For 12 crystals that contain indium, the Young's modulus and transverse speed of sound were calculated with PET-OMat-S using UPET, and the results are given in the table.

| crystal | Young's modulus (GPa) | transverse speed of sound (km/s) |
|---|---|---|
| YScIn2N4 (Pmm2) | 219 | 3.6 |
| TiInO3 (R3c) | 132 | 2.9 |
| MnAlInCo (Imma) | 123 | 2.5 |
| Ga2InAsP2 (Cc) | 96 | 2.9 |
| InCuAgPt (Pmmm) | 95 | 1.7 |
| AlGaIn8As8P2 (Pm) | 72 | 2.4 |
| ScAlGa4In2As8 (Pm) | 66 | 2.3 |
| Al2GaIn3Sb6 (P3m1) | 54 | 2.1 |
| InPd2Sn (P4/mmm) | 51 | 1.3 |
| AlIn6Sb5As2 (R3m) | 51 | 1.9 |
| In2CuAgSe2S2 (C2) | 49 | 1.9 |
| In4CuAuSn4 (C2) | 36 | 1.3 |

Crystals with a higher transverse speed of sound tend to have a higher Young's modulus as well. One deviation is seen for Al2GaIn3Sb6 compared with InCuAgPt: the transverse speed of sound is higher for Al2GaIn3Sb6 (2.1 km/s) than for InCuAgPt (1.7 km/s), whereas the Young's modulus of Al2GaIn3Sb6 (54 GPa) is lower than that of InCuAgPt (95 GPa). The highest Young's modulus in the table is found for YScIn2N4 (219 GPa), and the lowest Young's modulus for In4CuAuSn4 (36 GPa). Whether all of these crystals can be made is not shown by calculations of this kind, and several exist only on paper.